Here 15 point defects in crystals that contain palladium appear with their outward shift of the neighbours and defect formation energy, each computed with PBE using Quantum ESPRESSO.

\begin{tabular}{lrrrr}
\hline
crystal & crystal structure & defect & mean outward shift of neighbours (Å) & defect formation energy (eV) \\
\hline
NiPdGe & P4/nmm & Ni vacancy, cell of 23 atoms & -0.05 & 0.9 \\
LaPd3Se4 & Pm-3n & Pd vacancy, cell of 31 atoms & 0.03 & 0.5 \\
AuPd & R-3m & Au vacancy, cell of 31 atoms & -0.05 & 1.0 \\
SrPd2 & cubic Laves & Pd vacancy, cell of 23 atoms & 0.01 & 1.7 \\
SrPd2Ge2 & I4/mmm & Ge vacancy, cell of 24 atoms & 0.27 & 1.7 \\
Au2Pd & I4/mmm & Pd vacancy, cell of 26 atoms & -0.04 & 0.6 \\
Li4In2CdPd & R3m & Cd-on-Li antisite (site 2 of 4), cell of 32 atoms & 0.03 & 0.3 \\
BaPdF4 & I4/mcm & Pd vacancy, cell of 23 atoms & -0.26 & 1.8 \\
NbPd2MoSi2 & Pmn2\_1 & Si-on-Nb antisite, cell of 24 atoms & -0.01 & 2.4 \\
SrPd2As2 & I4/mmm & As vacancy, cell of 24 atoms & 0.36 & 1.4 \\
Li4Ga2PdPt & R3m & Ga-on-Pt antisite, cell of 32 atoms & 0.03 & 1.3 \\
Pd3Pt3Si2Ge & P-62m & Si-on-Pd antisite, cell of 27 atoms & -0.04 & 1.5 \\
Sr2PdO3 & Immm & O vacancy (next to 2 Pd), cell of 29 atoms & -0.29 & 2.5 \\
Pd & P6\_3/mmc & Pd vacancy (site 1 of 2), +1\% biaxial strain in the (0001) plane, cell of 35 atoms & -0.04 & 1.3 \\
PdSe2 & Pa-3 & Se-on-Pd antisite, cell of 24 atoms & 0.14 & 1.2 \\
\hline
\end{tabular}

The table reveals no clear link between the outward shift of the neighbours and the defect formation energy. The O vacancy in Sr2PdO3 shows the smallest outward shift of the neighbours, -0.29 Å, and the As vacancy in SrPd2As2 the largest, 0.36 Å. We treat the defects as neutral and take the pure elements as the source and sink of exchanged atoms.